### Table of ionisation energy and minimum direct gap for films with (110) faces

Using VASP, the ionisation energy and minimum direct gap of the 17 films with (110) faces collected in this table were computed with PBE.

```json
[
  {"crystal": "NaC(110)", "crystal structure": "I4_1/acd", "film": "12.0 Å", "ionisation energy (eV)": 4.912, "minimum direct gap (eV)": 3.225},
  {"crystal": "ScAsO4(110)", "crystal structure": "I4_1/amd", "film": "7.2 Å", "ionisation energy (eV)": 7.812, "minimum direct gap (eV)": 3.103},
  {"crystal": "KNaH2(110)", "crystal structure": "–", "film": "10 Å, K at the surface", "ionisation energy (eV)": 3.649, "minimum direct gap (eV)": 3.027},
  {"crystal": "Ca4ZnO5(110)", "crystal structure": "I4/m", "film": "15.9 Å", "ionisation energy (eV)": 3.602, "minimum direct gap (eV)": 2.331},
  {"crystal": "Na2Li4Te3(110)", "crystal structure": "–", "film": "8 Å, Li at the surface", "ionisation energy (eV)": 4.988, "minimum direct gap (eV)": 2.251},
  {"crystal": "Cs2HgO2(110)", "crystal structure": "I4/mmm", "film": "6.4 Å", "ionisation energy (eV)": 3.463, "minimum direct gap (eV)": 2.077},
  {"crystal": "NaLaO2(110)", "crystal structure": "I4_1/amd", "film": "6.8 Å", "ionisation energy (eV)": 3.676, "minimum direct gap (eV)": 2.009},
  {"crystal": "PbS(110)", "crystal structure": "rock salt", "film": "8.5 Å", "ionisation energy (eV)": 4.655, "minimum direct gap (eV)": 1.489},
  {"crystal": "PbSnS2(110)", "crystal structure": "Pmc2_1", "film": "5.9 Å", "ionisation energy (eV)": 4.485, "minimum direct gap (eV)": 1.165},
  {"crystal": "ZnO(110)", "crystal structure": "zinc blende", "film": "9.8 Å", "ionisation energy (eV)": 5.963, "minimum direct gap (eV)": 1.150},
  {"crystal": "RbKAu2(110)", "crystal structure": "Heusler", "film": "14.5 Å", "ionisation energy (eV)": 3.440, "minimum direct gap (eV)": 0.618},
  {"crystal": "In2SbAs(110)", "crystal structure": "–", "film": "9 Å, As at the surface", "ionisation energy (eV)": 4.719, "minimum direct gap (eV)": 0.564},
  {"crystal": "Ge(110)", "crystal structure": "Ia-3", "film": "7.5 Å, H-capped", "ionisation energy (eV)": 4.513, "minimum direct gap (eV)": 0.500},
  {"crystal": "In5Sb2As3(110)", "crystal structure": "–", "film": "11 Å, Sb at the surface", "ionisation energy (eV)": 4.471, "minimum direct gap (eV)": 0.349},
  {"crystal": "HgSe(110)", "crystal structure": "zinc blende", "film": "11.1 Å", "ionisation energy (eV)": 5.320, "minimum direct gap (eV)": 0.310},
  {"crystal": "GeSn(110)", "crystal structure": "zinc blende", "film": "11.0 Å, H-capped", "ionisation energy (eV)": 4.479, "minimum direct gap (eV)": 0.308},
  {"crystal": "YSc2GaN4(110)", "crystal structure": "–", "film": "10 Å, Ga at the surface", "ionisation energy (eV)": 4.723, "minimum direct gap (eV)": 0.244}
]
```

No clear relation between the minimum direct gap and the ionisation energy is apparent in this table. Among these crystals, NaC(110) has the largest minimum direct gap, 3.225 eV, and YSc2GaN4(110) the smallest minimum direct gap, 0.244 eV.